# Computed electron affinity, band gap and ionisation energy for films that contain zinc

Below are calculated values for 10 films that contain zinc. The table gives the electron affinity, band gap and ionisation energy, computed with HSEsol in VASP 6.6.1. These calculations start from structures relaxed with a different method, PBE.

| crystal | crystal structure | film | electron affinity (eV) | band gap (eV) | ionisation energy (eV) |
|---|---|---|---|---|---|
| ZnHg2Te3(010) | Imm2 | 13.8 Å | 4.4 | 1.13 | 5.5 |
| MgZnSn2O6(0001) | – | 10 Å, Zn at the surface | 4.1 | 4.07 | 8.2 |
| ZnCd2S3(100) | I-4m2 | 8.1 Å | 4.0 | 2.72 | 6.7 |
| Zn3Se2S(10-10) | P6_3mc | 10.3 Å | 3.7 | 2.71 | 6.4 |
| ZnTe(110) | zinc blende | 6.6 Å | 3.5 | 2.40 | 5.9 |
| HgZnTe2(11-20) | P3m1 | 4.5 Å | 3.3 | 2.72 | 6.0 |
| MgZnO2(11-20) | R3m | 6.5 Å | 3.3 | 3.56 | 6.8 |
| Zn2SeS(10-10) | P6_3mc | 3.4 Å | 3.2 | 3.30 | 6.5 |
| ZnCdTe2(11-20) | P3m1 | 4.5 Å | 3.0 | 3.17 | 6.2 |
| Na2MgZnSb2(100) | – | 9 Å, Mg at the surface | 3.0 | 0.87 | 3.9 |

In general, a higher ionisation energy goes with a larger band gap. Compare ZnCd2S3(100) with ZnCdTe2(11-20). The ionisation energy is 6.7 eV for ZnCd2S3(100) and 6.2 eV for ZnCdTe2(11-20). The band gap is 2.72 eV for ZnCd2S3(100) and 3.17 eV for ZnCdTe2(11-20), so it is smaller for the crystal with the higher ionisation energy. The band gap is largest for MgZnSn2O6(0001) (4.07 eV) and smallest for Na2MgZnSb2(100) (0.87 eV).